For 15 crystals that contain tantalum we have calculated the formation energy and volume per atom with MACE-MPA-0, using MACE 0.3.16, and the results are collected in the following table. Unlike the other columns, the mean atomic mass is not calculated but follows from the formula alone.

| crystal | structure | mean atomic mass (u) | formation energy (eV/atom) | volume per atom (Å³) |
|---|---|---|---|---|
| Ti3TaNbRu5 | Pm | 92 | −0.567 | 15.1 |
| LaTaO4 | Cmc2_1 | 64 | −3.428 | 14.1 |
| TaNb2VC2 | Cm | 74 | −0.521 | 13.3 |
| TaAgO3 | R3c | 67 | −2.151 | 12.5 |
| TiTa3 | Cmmm | 148 | 0.034 | 17.9 |
| TaReWAsP2 | Cm | 115 | −0.333 | 14.9 |
| Ca2TaSbO6 | P4/mmm | 48 | −2.443 | 14.2 |
| ZrTiTaV | Pmm2 | 93 | 0.153 | 17.8 |
| TiTa2NbCo8 | P3m1 | 81 | −0.231 | 12.7 |
| BaSrTa2N2O4 | I-42m | 68 | −2.440 | 13.9 |
| TiTa8AlC6 | P-6m2 | 100 | −0.578 | 12.9 |
| K2TaNbO6 | Fm-3m | 45 | −2.706 | 13.2 |
| Sc3Ta2N3O4 | I-4m2 | 50 | −2.111 | 12.5 |
| LiTaNbAgO6 | C2 | 48 | −2.355 | 13.8 |
| Ta3W | P4/mmm | 182 | −0.052 | 17.7 |

As a broad tendency, the crystals with the higher formation energy are also those with the higher mean atomic mass, but the tendency admits exceptions. One departure from the rule is found in TiTa2NbCo8, whose formation energy of −0.231 eV/atom is higher than the −0.578 eV/atom of TiTa8AlC6, while its mean atomic mass of 81 u is lower than the 100 u of TiTa8AlC6. The comparison of Sc3Ta2N3O4 with BaSrTa2N2O4 likewise runs against the trend. The formation energy of Sc3Ta2N3O4 is higher (−2.111 eV/atom versus −2.440 eV/atom), but its mean atomic mass of 50 u is lower than the 68 u of BaSrTa2N2O4. The formation energy spans a range from −3.428 eV/atom for LaTaO4 up to 0.153 eV/atom for ZrTiTaV. Among the 7 crystals that contain oxygen, the mean formation energy is −2.519 eV/atom. The remaining crystals have a mean of −0.262 eV/atom.